# Computed values of minimum direct gap, electron affinity and surface energy for films with (100) faces

The table lists the minimum direct gap, electron affinity and surface energy of 7 films with (100) faces, all calculated with PBEsol in GPAW.

```json
[
  {"crystal": "In2PBr(100)", "crystal structure": "Pmn2_1", "film": "4.1 Å", "minimum direct gap (eV)": 0.8, "electron affinity (eV)": 4.4, "surface energy (J/m²)": 0.1},
  {"crystal": "Sc2GeTe2Se2(100)", "crystal structure": "Imm2", "film": "5.6 Å", "minimum direct gap (eV)": 1.1, "electron affinity (eV)": 4.2, "surface energy (J/m²)": 0.2},
  {"crystal": "ZnCd2Te3(100)", "crystal structure": "I-4m2", "film": "9.0 Å", "minimum direct gap (eV)": 1.5, "electron affinity (eV)": 3.7, "surface energy (J/m²)": 0.3},
  {"crystal": "Sc2GeTe4(100)", "crystal structure": "I-4m2", "film": "11.7 Å", "minimum direct gap (eV)": 0.8, "electron affinity (eV)": 4.3, "surface energy (J/m²)": 0.3},
  {"crystal": "ScAlO3(100)", "crystal structure": "C2/m", "film": "6.2 Å", "minimum direct gap (eV)": 4.6, "electron affinity (eV)": 2.2, "surface energy (J/m²)": 0.6},
  {"crystal": "Al2GaAs3(100)", "crystal structure": "I-4m2", "film": "8.0 Å", "minimum direct gap (eV)": 1.5, "electron affinity (eV)": 4.3, "surface energy (J/m²)": 0.8},
  {"crystal": "ZrO2(100)", "crystal structure": "P2_1/c", "film": "10.1 Å", "minimum direct gap (eV)": 3.5, "electron affinity (eV)": 3.8, "surface energy (J/m²)": 1.6}
]
```

No crystal in the table had an electron affinity above that of In2PBr(100), which was 4.4 eV, or below that of ScAlO3(100), which was 2.2 eV. Where the electron affinity was larger, the minimum direct gap was usually smaller. The tendency did not hold for Al2GaAs3(100) and Sc2GeTe2Se2(100). Al2GaAs3(100) had an electron affinity of 4.3 eV and a minimum direct gap of 1.5 eV, while Sc2GeTe2Se2(100) had 4.2 eV and 1.1 eV, so the larger electron affinity came with the larger minimum direct gap.